This table covers 7 crystals that contain hafnium. For each, it gives the density, formation energy, mean nearest-neighbour distance and density of states near the Fermi level, calculated with r2SCAN in VASP 6.6.1.

| crystal | density (g/cm³) | formation energy (eV/atom) | mean nearest-neighbour distance (Å) | DOS within 0.2 eV of the Fermi level (states/eV per atom) |
|---|---|---|---|---|
| HfTi2CN2 (Immm) | 8.277 | −1.700 | 2.17 | 0.321 |
| HfAlC2 (P4/mmm) | 8.365 | −0.207 | 2.23 | 0.583 |
| HfTiTa2Si4 (R3m) | 8.394 | −0.293 | 2.57 | 0.518 |
| ZrHfN2 (P4/mmm) | 10.499 | −1.982 | 2.27 | 0.305 |
| Hf3Ga2Cu4 (P-62m) | 11.078 | −0.363 | 2.52 | 0.452 |
| Hf2Mo2CN3 (R-3m) | 11.364 | −0.895 | 2.21 | 0.436 |
| Hf2NbCN2 (Imm2) | 11.755 | −1.549 | 2.23 | 0.285 |

The highest formation energy in the table belongs to HfAlC2 (−0.207 eV/atom). The lowest formation energy belongs to ZrHfN2 (−1.982 eV/atom). A trend links the two properties. When the density of states near the Fermi level is higher, the formation energy is usually higher as well. An exception is HfTi2CN2. Its density of states near the Fermi level of 0.321 states/eV per atom is higher than the 0.285 states/eV per atom of Hf2NbCN2. Its formation energy of −1.700 eV/atom is lower than the −1.549 eV/atom of Hf2NbCN2. For the 4 crystals that contain nitrogen, the formation energy averages −1.531 eV/atom. The remaining crystals average −0.288 eV/atom.